Table of distance to the site's neighbours and substitution energy for gallium-doped crystals that contain selenium

Here is what I got for 12 gallium-doped crystals that contain selenium. The table lists their distance to the site's neighbours and substitution energy, all calculated with PBEsol in GPAW.

| crystal | crystal structure | defect | mean distance to neighbours (Å) | substitution energy (eV) |
|---|---|---|---|---|
| GeSeS | I2_12_12_1 | Ga-doped, cell of 36 atoms | 2.359 | 0.2 |
| Mg2Cd4Te3Se3 | P3m1 | Ga-doped, cell of 36 atoms | 2.626 | 0.8 |
| InCuSe2 | I-42d | Ga-doped, cell of 32 atoms | 2.470 | -0.1 |
| CdSnSe2 | P4/mmm | Ga-doped, cell of 32 atoms | 2.966 | 0.1 |
| SnSe2 | – | Ga-doped, sheet, cell of 36 atoms | 2.620 | 0.7 |
| Cd4TeSeS2 | P3m1 | Ga-doped, cell of 32 atoms | 2.468 | 0.6 |
| Cs2SiSe4 | C2/m | Ga-doped, cell of 28 atoms | 2.424 | 0.9 |
| Li2AlInSe4 | I-4 | Ga-doped, cell of 32 atoms | 2.423 | 0.7 |
| ZnCd3Se4 | P3m1 | Ga-doped, cell of 32 atoms | 2.507 | 0.7 |
| Cu2ZnSnSe4 | I-42m | Ga-doped, cell of 32 atoms | 2.449 | -0.6 |
| WSe2 | – | Ga-doped, sheet, cell of 36 atoms | 2.590 | 3.7 |
| Sn4Pb2Te3Se3 | P2/m | Ga-doped, cell of 24 atoms | 3.019 | 0.4 |

Of all the entries, Ga-doped Sn4Pb2Te3Se3 comes out with the largest distance to the site's neighbours (3.019 Å), while the smallest distance to the site's neighbours belongs to Ga-doped GeSeS (2.359 Å). As far as I can tell, the distance to the site's neighbours doesn't follow the substitution energy here, in either direction. The 4 crystals that contain tin have a mean distance to the site's neighbours of 2.764 Å, the others one of 2.483 Å.

These are neutral defects. Their energies are for atoms exchanged with the pure elements.